**Crystals that contain magnesium compared by formation energy, bulk modulus, minimum optical phonon frequency and Debye temperature**

The table below gathers 19 crystals that contain magnesium and gives their formation energy, bulk modulus, minimum optical phonon frequency and Debye temperature, all calculated with MACE-MPA-0 in MACE 0.3.16.

```
crystal                formation energy (eV/atom)  bulk modulus (GPa)  min. optical phonon at Γ (cm⁻¹)  elastic Debye temperature (K)
MgBe3O4 (Cm)                               -2.719                 172                            208.9                            880
MgCuO2 (P-4m2)                             -1.627                 120                            183.2                            420
Mg4SiSnO8 (F-43m)                          -2.615                 158                            162.9                            667
MgScGaO4 (R3m)                             -2.832                 153                            113.5                            576
Li6MgCl8 (Fm-3m)                           -1.930                  32                             96.4                            370
MgZnGeO4 (I2_12_12_1)                      -2.076                 104                             85.5                            426
SrMgCuAs2 (P3m1)                           -0.659                  49                             80.4                            273
Mg2Co3Cu3C2 (P-4m2)                         0.098                 160                             64.6                            452
LiMgPt4 (P-6)                              -0.525                 154                             63.7                            250
MgZn3Cd2O6 (Cm)                            -1.608                 107                             54.3                            330
MgZnSe2 (R3m)                              -0.980                  51                             52.5                            257
MgZn4CdO6 (P3m1)                           -1.679                 116                             39.1                            363
Mg2ZnBeTe4 (R3m)                           -0.618                  46                             32.4                            216
MgGe2SnO7 (C2)                             -2.020                 133                             29.4                            460
Mg2Co3Pd3C2 (P-4m2)                        -0.059                 142                             24.4                            378
Mg6Te5Se (P3m1)                            -0.950                  39                             22.1                            196
Mg2Hg2SeS3 (R3m)                           -0.744                  50                             21.8                            206
Mg3AsP (Cmme)                              -0.481                  53                            -70.2                            378
MgZnCu2O4 (Pmmm)                           -1.350                 171                           -210.3                            445
```

The highest Debye temperature in the table belongs to MgBe3O4, at 880 K, while Mg6Te5Se sits at the other end with 196 K. In most cases, the crystals with the higher Debye temperature are also the ones with the higher bulk modulus. The comparison between MgZnGeO4 and LiMgPt4 breaks the pattern. The Debye temperature is 426 K for MgZnGeO4 and 250 K for LiMgPt4, but the bulk modulus of MgZnGeO4, 104 GPa, is lower than the 154 GPa found for LiMgPt4. Any negative value among the phonon frequencies in the table should be read as an imaginary frequency. Such a frequency signals that the structure cannot remain stable in the form shown.